# Band gap and lattice parameter a for crystals of space group Pmn2_1 that contain tellurium: calculated values

Listed below are 7 crystals of space group Pmn2_1 that contain tellurium with their band gap and lattice parameter a. All values were calculated with PBEsol in Quantum ESPRESSO 7.5.

```json
[
  {"crystal": "FeTeS", "band gap (eV)": 0.28, "a (Å)": 3.6146},
  {"crystal": "Mg2TeS", "band gap (eV)": 1.72, "a (Å)": 4.2590},
  {"crystal": "CdPbTe2", "band gap (eV)": 0.00, "a (Å)": 4.3084},
  {"crystal": "Ba2CdHgTe4", "band gap (eV)": 0.88, "a (Å)": 4.6041},
  {"crystal": "Mg2TeSe", "band gap (eV)": 1.89, "a (Å)": 4.3794},
  {"crystal": "OsSnTe", "band gap (eV)": 0.52, "a (Å)": 3.2205},
  {"crystal": "HgCdTe2", "band gap (eV)": 0.00, "a (Å)": 4.6026}
]
```

No clear relation between the band gap and the lattice parameter a can be seen in this table. Averaged over the 3 crystals that contain cadmium, the lattice parameter a comes to 4.5050 Å. The other crystals give a mean of 3.8684 Å.